Here we gather the calculated elastic constant C44, mean nearest-neighbour distance and elastic constant C13 of 8 crystals of space group P3m1. Every value was obtained with PBEsol using VASP 6.6.1.

\begin{tabular}{lrrr}
\hline
crystal & C44 (GPa) & mean nearest-neighbour distance (Å) & C13 (GPa) \\
\hline
Zn3HgS4 & 23.53 & 2.344 & 47.66 \\
Ga2BiAs & 22.36 & 2.534 & 25.27 \\
In2Ni2Au & 35.96 & 2.561 & 74.06 \\
Al4PN3 & 62.86 & 1.948 & 97.95 \\
MgSiN2 & 57.98 & 1.785 & 71.64 \\
Si3Sn & 35.93 & 2.417 & 32.15 \\
Zn2Be2SeS3 & 37.16 & 2.204 & 44.32 \\
Pb4TeSeS2 & 10.10 & 2.852 & 16.87 \\
\hline
\end{tabular}

The mean nearest-neighbour distance ranges from 1.785 Å for MgSiN2 up to 2.852 Å for Pb4TeSeS2, so these two crystals mark the smallest and the largest mean nearest-neighbour distance in the table. The table suggests that the mean nearest-neighbour distance runs against the elastic constant C44, so that a higher elastic constant C44 generally goes along with a smaller mean nearest-neighbour distance. In2Ni2Au and Zn3HgS4 run against this tendency. In2Ni2Au has the higher elastic constant C44 (35.96 GPa against 23.53 GPa), while its mean nearest-neighbour distance of 2.561 Å is larger than the 2.344 Å of Zn3HgS4.